The following 19 crystals of space group P4/nmm were calculated with PBEsol in Quantum ESPRESSO. The table gives their product of resistivity and mean free path and lattice parameter a.

| crystal | resistivity × mean free path (×10⁻¹⁶ Ω m²) | a (Å) |
|---|---|---|
| NiRu | 4.6 | 2.60 |
| RhRu | 4.1 | 2.67 |
| IrRu | 4.2 | 2.68 |
| PdRu | 5.2 | 2.69 |
| AuPt | 8.0 | 2.81 |
| AlAg | 7.8 | 2.86 |
| VCr | 5.7 | 2.87 |
| VWN | 8.2 | 2.97 |
| TiVN | 11.1 | 3.01 |
| TaVN | 11.0 | 3.04 |
| TiVC | 9.3 | 3.05 |
| InCu | 6.8 | 3.09 |
| AlCu | 10.6 | 3.19 |
| ZrVN | 11.5 | 3.21 |
| ZrCu | 10.6 | 3.26 |
| TiAu | 13.9 | 3.30 |
| TiVAs | 18.9 | 3.42 |
| NbSiAs | 49.1 | 3.48 |
| TiRuGe | 20.6 | 3.94 |

The largest and smallest values of product of resistivity and mean free path are found for NbSiAs (49.1 ×10⁻¹⁶ Ω m²) and RhRu (4.1 ×10⁻¹⁶ Ω m²) respectively. In general, a larger lattice parameter a goes with a larger product of resistivity and mean free path in this table. The tendency does not hold for InCu and VWN. Although InCu has a larger lattice parameter a (3.09 Å against 2.97 Å), its product of resistivity and mean free path is smaller (6.8 ×10⁻¹⁶ Ω m² against 8.2 ×10⁻¹⁶ Ω m²). Likewise, AlCu has a larger lattice parameter a than TiVN (3.19 Å and 3.01 Å), while its product of resistivity and mean free path of 10.6 ×10⁻¹⁶ Ω m² is smaller than the 11.1 ×10⁻¹⁶ Ω m² found for TiVN.